Crystals of space group R-3m: computed band gaps

We calculated band gaps for 10 crystals of space group R-3m with HSE06@PBE in GPAW, and the results are collected in the table below. Before these calculations, the structures were relaxed with a different method, PBEsol. The mean atomic mass column is worked out from the formula and is not an output of the calculations.

```
crystal	band gap (eV)	mean atomic mass (u)
Ge2SeS	0.00	64
MgSnO2	0.72	44
B6Bi	1.48	39
BaSnTe2	1.74	128
B	1.89	11
B6Sb	2.85	27
B6P	3.25	14
B6As	3.42	20
KLaS2	3.54	61
Cs4HfSnCl12	4.35	70
```

Knowing the band gap of a crystal here tells you little about its mean atomic mass. Cs4HfSnCl12 comes out on top for band gap with 4.35 eV, while Ge2SeS sits at the bottom with 0.00 eV.